# Calculated values of elastic constant C33, elastic constant C12, shear modulus and elastic constant C13 for crystals of space group P6_3/mmc

The table collects the calculated elastic constant C33, elastic constant C12, shear modulus and elastic constant C13 of 13 crystals of space group P6_3/mmc, obtained with LDA as implemented in SIESTA 5.4.2.

| crystal | C33 (GPa) | C12 (GPa) | shear modulus (GPa) | C13 (GPa) |
|---|---|---|---|---|
| Na3Sb | 54 | 17.2 | 14 | 5 |
| Na3As | 65 | 20.9 | 16 | 6 |
| InTe | 43 | 20.4 | 15 | 15 |
| InSe | 51 | 25.5 | 17 | 18 |
| InS | 52 | 29.0 | 19 | 19 |
| Sn | 95 | 32.5 | 24 | 23 |
| Ge | 158 | 37.2 | 47 | 27 |
| ScInSe3 | 132 | 81.1 | 12 | 33 |
| CdSe | 103 | 70.5 | 15 | 37 |
| NaTaO2 | 288 | 124.5 | 128 | 69 |
| GaCuO2 | 525 | 88.9 | 55 | 114 |
| InCuO2 | 346 | 88.0 | 32 | 117 |
| WMoN2 | 862 | 268.0 | 233 | 253 |

Values of the shear modulus range from 12 GPa for ScInSe3 to 233 GPa for WMoN2. A broad positive relation between elastic constant C12 and shear modulus is seen: the crystals with a higher elastic constant C12 mostly show a higher shear modulus. Counter to the trend, ScInSe3 shows a shear modulus of 12 GPa, which is lower than the 17 GPa found for InSe, even though ScInSe3 has the higher elastic constant C12 (81.1 GPa against 25.5 GPa). A steady decline in the shear modulus is observed when a single element is replaced by its heavier group homologues (InS 19 GPa, InSe 17 GPa, InTe 15 GPa).